## Table of formation energy and band gap: crystals of 5 elements

This table holds formation energy and band gap of 9 crystals of 5 elements, all worked out by calculation in VASP with PBE.

```
crystal,formation energy (eV/atom),band gap (eV)
Fe4NiPdPt2B4 (Amm2),-0.1266,0.0
MnFeNiPdPt4 (Amm2),-0.2591,0.0
Ga4In6Sb3AsP6 (Pm),-0.1837,0.0
Pt3SnPbTeS (R3m),-0.2988,0.0
Al3In3Sb2AsP3 (Pmm2),-0.2717,0.0
Al2In2BiSbP2 (Pc),-0.0924,0.0
Cu2AgAuPd2Sn2 (Pm),-0.1766,0.0
Cs2GaTlBr3F3 (R3m),-1.6490,1.4
YAl4Ga2InO12 (R3),-2.4864,2.8
```

Broadly, as the band gap rises here, the formation energy falls. Of the crystals listed, Al2In2BiSbP2 has the highest formation energy (-0.0924 eV/atom). The lowest belongs to YAl4Ga2InO12 (-2.4864 eV/atom).

A calculated crystal is not necessarily one that can be made, and some of those here exist only on paper.